## Volume per atom, density and band gap computed for crystals of space group P3m1

The table listed the volume per atom, density and band gap of 15 crystals of space group P3m1, calculated with r2SCAN in GPAW 26.7.0. Unlike the other columns, the mean atomic mass was derived from the formula rather than calculated.

```
crystal,mean atomic mass (u),volume per atom (Å³),density (g/cm³),band gap (eV)
Al2GaP3,36.10,20.58,2.9,1.907
NaLi5Sb2,37.65,21.44,2.9,1.027
SiC5,14.69,7.25,3.4,1.677
GaIn2P3,65.38,23.96,4.5,0.935
Ga3InAsP3,61.48,22.37,4.6,1.143
Ga3AlN4,36.52,11.40,5.3,2.779
ZnTe,96.49,28.26,5.7,1.867
Hg4TeSeS2,134.13,29.37,7.6,0.000
PbC5,44.54,9.70,7.6,0.000
Co5Ni2Si2Ge2,55.77,11.73,7.9,0.000
Pb3TeSeS,143.37,30.05,7.9,0.757
ZrNb5CN5,53.15,10.93,8.1,0.000
Nb5MoC3N3,53.21,10.78,8.2,0.000
Al4Ir2Ru2Mo,87.83,16.86,8.6,0.000
Ru3Mo,99.79,14.09,11.8,0.000
```

The crystals with the higher density generally had the smaller band gap. Compared with NaLi5Sb2, Ga3AlN4 had a higher density, 5.3 g/cm³ against 2.9 g/cm³, but a larger band gap, 2.779 eV against 1.027 eV, contrary to the tendency.

Calculations of this kind did not show whether all of these crystals can be made, and some of them exist only on paper.